# Crystals that contain selenium compared by band gap and effective hole mass

Below are 6 crystals that contain selenium. For each, band gap and effective hole mass were computed with rVV10 in the unnamed plane-wave code.

```
crystal       structure  band gap (eV)  hole mass (mₑ)
H8Se3C16     P2_12_12_1          2.357             3.5
Ge4Sn4TeSe7          Pm          0.680             0.5
ZnSiSe3             R-3          0.334             0.3
WSe2           P6_3/mmc          0.922             0.9
InGeBi3Se7         P3m1          0.389             0.4
Ge4Se3S             R3m          0.440             0.2
```

Where the band gap is larger, the effective hole mass is mostly larger too. Ge4Se3S and ZnSiSe3 go against this. Ge4Se3S has the larger band gap (0.440 eV against 0.334 eV) but the smaller effective hole mass (0.2 mₑ against 0.3 mₑ). Split the table. The 3 crystals that contain germanium average 0.503 eV in band gap, the remaining ones 1.204 eV.